Crystals of space group C2 and their effective electron mass and effective hole mass

We ran r2SCAN calculations in GPAW for 13 crystals of space group C2. The table shows the resulting effective electron mass and effective hole mass. Note the difference: the mean atomic mass is not computed. It is fixed by the formula. Some of these crystals are known only on paper. These calculations do not tell us which ones can be made.

```
crystal      electron mass (mₑ)  mean atomic mass (u)  hole mass (mₑ)
Ge2SnO6                   0.397                  40.0            4.70
LuScSi2O7                 2.189                  35.3            3.13
Ge3SnO7                   0.857                  40.8            1.92
MgZn5Al4N8                0.295                  31.7            1.33
Ta2Pb3O8                  0.792                  85.5            1.33
TiSn3Se2S6                0.480                  62.9            0.61
GaIn3Cd2S8                0.224                  64.0            0.56
Sc3Al2InN6                0.499                  32.3            0.52
In2CdSe2S2                0.179                  80.6            0.41
AlInCdTe2S2               0.211                  81.9            0.40
Mg3Zn3In4N8               0.062                  46.7            0.19
Zn2Ge2As3P                0.063                  66.5            0.14
AlGa5Sb4As2               0.046                  84.4            0.10
```

Compare the effective electron mass and effective hole mass columns. Mostly, where the effective electron mass is larger, the effective hole mass is larger too. Take Ta2Pb3O8 and Ge2SnO6. The effective electron mass of Ta2Pb3O8 is larger (0.792 mₑ vs. 0.397 mₑ), but its effective hole mass is smaller (1.33 mₑ vs. 4.70 mₑ). This goes against the trend. The effective electron mass is largest for LuScSi2O7 (2.189 mₑ) and smallest for AlGa5Sb4As2 (0.046 mₑ). Group the crystals by whether they contain oxygen. The 4 that do have a mean effective electron mass of 1.059 mₑ. Those that do not have a mean of 0.229 mₑ.